## Calculated volume per atom and density for crystals of space group P4mm

None of the numbers in this table were measured. They are the volume per atom and density of 15 crystals of space group P4mm, computed with PBE in GPAW.

| crystal | volume per atom (Å³) | density (g/cm³) |
|---|---|---|
| MgTiO3 | 12.945 | 3.083 |
| BaSrAl7Ge | 23.006 | 3.511 |
| CaTiO3 | 12.741 | 3.544 |
| LiBe2AgP2 | 13.857 | 3.890 |
| LaB5P | 12.160 | 4.368 |
| CoNi2RuSi8 | 13.706 | 5.069 |
| CaTl2Si2 | 29.982 | 5.594 |
| RbTaO3 | 17.075 | 6.115 |
| Al2NiRu | 12.930 | 6.862 |
| TaInAg2O5 | 14.990 | 7.280 |
| Na2Au2TeSe | 24.112 | 7.420 |
| SrCaCr2Bi4 | 29.452 | 7.524 |
| SrCaFe2Bi4 | 27.595 | 8.088 |
| MnFeCoNi9 | 11.158 | 8.656 |
| ZnCrTlFe | 15.971 | 9.815 |

- In this table, the density and the volume per atom show no clear relation to each other.
- To find a crystal's density, one divides the mean atomic mass by the volume per atom. Taking the mass in u and the volume in Å³, the quotient times 1.6605 is the density in g/cm³.
- TaInAg2O5 and Na2Au2TeSe are a near match in density (7.280 g/cm³ and 7.420 g/cm³) but not in volume per atom, which is 14.990 Å³ for TaInAg2O5 and 24.112 Å³ for Na2Au2TeSe.
- Of the crystals in the table, 3 contain strontium. Their mean volume per atom is 26.684 Å³, against 15.969 Å³ for the others.
- The volume per atom ranges from 11.158 Å³ for MnFeCoNi9 up to 29.982 Å³ for CaTl2Si2.